**Results for crystals of space group P3m1: bulk modulus, mean nearest-neighbour distance, Young's modulus and Debye temperature**

This table gives the bulk modulus, mean nearest-neighbour distance, Young's modulus and Debye temperature for 11 crystals of space group P3m1. The values come from calculations with GFN1-xTB, done in tblite.

```
crystal	bulk modulus (GPa)	mean nearest-neighbour distance (Å)	Young's modulus (GPa)	elastic Debye temperature (K)
AlB5As2P4	128	1.97	210.1	675
Al8AsP7	69	2.40	92.6	459
Al5GaAs3P3	67	2.40	85.0	375
AlGaIn2P4	70	2.47	78.5	320
AlInP2	69	2.44	76.4	331
Al8As7P	67	2.40	76.2	335
GaAlAs2	61	2.44	76.1	301
Si2Ge3C	91	2.25	70.7	316
Ga6As5N	61	2.38	69.7	272
Al2Ga4As5N	65	2.35	66.4	278
GaInAs2	58	2.52	46.6	201
```

Most crystals with a higher Debye temperature also have a higher Young's modulus. The rule is not strict. The tendency fails for Al8As7P and AlGaIn2P4. Of the two, Al8As7P has the higher Debye temperature, with 335 K against 320 K. But the Young's modulus of Al8As7P is lower: 76.2 GPa against 78.5 GPa.

The Debye temperature averages 416 K over the 6 crystals that contain phosphorus. Over the rest it averages 274 K. The Debye temperature is highest for AlB5As2P4, with 675 K. It is lowest for GaInAs2, with 201 K.